Point defects in crystals that contain selenium, with calculated maximum gap near the Fermi level and distance to the site's neighbours

Listed below are 7 point defects in crystals that contain selenium with their maximum gap near the Fermi level and distance to the site's neighbours, as calculated with PBEsol in VASP.

| crystal | crystal structure | defect | max. gap near the Fermi level (eV) | mean distance to neighbours (Å) |
|---|---|---|---|---|
| BiSb3Te2Se4 | – | I-doped, sheet, cell of 20 atoms | 0.699 | 3.193 |
| NaNbSe2 | P6_3/mmc | 12.5% Ba, +1.2% biaxial strain in the (0001) plane | 0.361 | 3.082 |
| PtSn2Se5S | – | 25% In, sheet | 0.800 | 2.710 |
| Mo3SeS5 | – | 20% Br, sheet | 1.324 | 2.642 |
| As2Se3 | – | 25% Si, sheet | 0.402 | 2.515 |
| MgSe | zinc blende | 6.25% Al | 2.361 | 2.453 |
| SiSeS | P1 | 12.5% P | 1.628 | 2.249 |

- The table showed a tendency for crystals of larger distance to the site's neighbours to have a smaller maximum gap near the Fermi level.
- The tendency did not hold for PtSn2Se5S with 25% In and As2Se3 with 25% Si. With a larger distance to the site's neighbours (2.710 Å against 2.515 Å), PtSn2Se5S with 25% In nevertheless had the larger maximum gap near the Fermi level of the two (0.800 eV against 0.402 eV).
- No crystal in the table exceeded I-doped BiSb3Te2Se4 in distance to the site's neighbours, which came to 3.193 Å, and none fell below SiSeS with 12.5% P, at 2.249 Å.